We calculated the band gap and surface energy of 17 films with (010) faces that contain phosphorus with r2SCAN, using GPAW. The results are summarized in the table.

| crystal | crystal structure | film | band gap (eV) | surface energy (J/m²) |
|---|---|---|---|---|
| TaNbP2(010) | Imm2 | 5.0 Å | 0.00 | 2.879 |
| TaNbAsP(010) | Imm2 | 3.4 Å | 0.17 | 1.877 |
| ZnP2(010) | Pna2_1 | 10.2 Å | 0.00 | 1.270 |
| MoAsP(010) | Cmc2_1 | 22.9 Å | 0.00 | 1.073 |
| Al4AsP3(010) | Cm | 5.9 Å | 0.66 | 1.042 |
| Al2PN(010) | Cm | 15.6 Å | 2.79 | 1.034 |
| ZnSiAsP(010) | Cc | 11.6 Å | 0.99 | 0.870 |
| Al2In3As3P2(010) | Cm | 6.2 Å | 0.87 | 0.778 |
| Al6SbAs3P2(010) | Cm | 18.2 Å | 1.67 | 0.777 |
| HgP4(010) | P2_1/c | 7.8 Å | 0.64 | 0.758 |
| AlIn2AsP2(010) | Cm | 10.3 Å | 1.38 | 0.741 |
| In3AsP2(010) | Imm2 | 12.6 Å | 1.14 | 0.715 |
| Al4Sb2AsP(010) | Cm | 8.3 Å | 1.24 | 0.657 |
| ZnSnAsP(010) | Cc | 4.1 Å | 1.21 | 0.607 |
| In4AsP3(010) | Cm | 10.5 Å | 1.50 | 0.605 |
| Al3SbPN(010) | Cm | 7.3 Å | 1.44 | 0.555 |
| Na3PN2O6(010) | Imm2 | 15.7 Å | 2.74 | 0.253 |

The surface energy is highest for TaNbP2(010) and lowest for Na3PN2O6(010), with values of 2.879 J/m² and 0.253 J/m². Crystals with a higher surface energy tend to have a smaller band gap. The trend does not hold for Al2PN(010) and ZnSnAsP(010). Although Al2PN(010) has a higher surface energy (1.034 J/m² versus 0.607 J/m²), its band gap is larger, at 2.79 eV compared with 1.21 eV. The surface energy of Al4AsP3(010), 1.042 J/m², is close to the 1.034 J/m² of Al2PN(010). Their values of the band gap are well apart, 0.66 eV and 2.79 eV.